## Calculated elastic constant C11 and elastic constant C13 of crystals that contain oxygen

The table that follows gathers 12 crystals that contain oxygen together with their elastic constant C11 and elastic constant C13. The values are not measured but calculated, with PBE as implemented in VASP.

```
crystal             C11 (GPa)  C13 (GPa)
InCuO2 (R-3m)             163      93.06
MgSiO3 (R-3)              420      70.36
ZrHfGe2O6 (P4/mmm)        253      82.68
HfCdO3 (R32)              218      89.40
AlInHgO4 (R3m)            193     117.02
NaLaSO (P4/nmm)           120      32.94
SrTi2PbO6 (P4mm)          272      68.51
SrCaGe2O6 (P4/mmm)        283      99.46
InAgO2 (R-3m)             157      73.93
LaGaO3 (R-3c)             279      90.50
LiInO2 (R-3m)             224      36.58
HfNiO3 (R-3)              279      98.89
```

The highest elastic constant C13 in the table belongs to AlInHgO4 and the lowest to NaLaSO. Between elastic constant C13 and elastic constant C11 the table shows no evident connection.